Palladium vacancies: defect formation energy, maximum shift of a host atom and outward shift of the neighbours

The table lists the defect formation energy, maximum shift of a host atom and outward shift of the neighbours of 10 palladium vacancies, as calculated with PET-MAD-S 1.6 in UPET.

| crystal | crystal structure | defect | defect formation energy (eV) | max. shift of a host atom (Å) | mean outward shift of neighbours (Å) |
|---|---|---|---|---|---|
| CaPd2As2 | I4/mmm | Pd vacancy, cell of 24 atoms | 0.412 | 0.129 | -0.121 |
| PdPtTe4 | P2_1/c | Pd vacancy, cell of 23 atoms | 0.502 | 0.086 | -0.021 |
| BaPd2As2 | P4/mmm | Pd vacancy, cell of 29 atoms | 0.852 | 0.085 | -0.062 |
| LiPd2Sn | Heusler | Pd vacancy, cell of 31 atoms | 1.026 | 0.074 | -0.059 |
| CdPd5As | P4/mmm | Pd vacancy (12-fold site), cell of 27 atoms | 1.198 | 0.079 | -0.022 |
| CuPd3 | I4/mmm | Pd vacancy (site 1 of 2), cell of 31 atoms | 1.349 | 0.092 | -0.047 |
| Pd5GeSn | P4/mmm | Pd vacancy (11-fold site), cell of 27 atoms | 1.389 | 0.089 | -0.022 |
| Pd4Pt | R-3m | Pd vacancy (next to 12 Pd), cell of 34 atoms | 1.520 | 0.056 | -0.044 |
| Pd | P6_3/mmc | Pd vacancy (site 1 of 2), +1% biaxial strain in the (0001) plane, cell of 35 atoms | 1.547 | 0.044 | -0.041 |
| SrPd2 | cubic Laves | Pd vacancy, cell of 23 atoms | 1.840 | 0.029 | -0.003 |

Of all entries, the defect formation energy is highest for the Pd vacancy in SrPd2 (1.840 eV) and lowest for the Pd vacancy in CaPd2As2 (0.412 eV). The defect formation energy is mostly lower where the maximum shift of a host atom is larger. This tendency is not followed by the Pd vacancy in CuPd3 and the Pd vacancy in BaPd2As2. Although the Pd vacancy in CuPd3 has the larger maximum shift of a host atom (0.092 Å against 0.085 Å), its defect formation energy is higher (1.349 eV against 0.852 eV).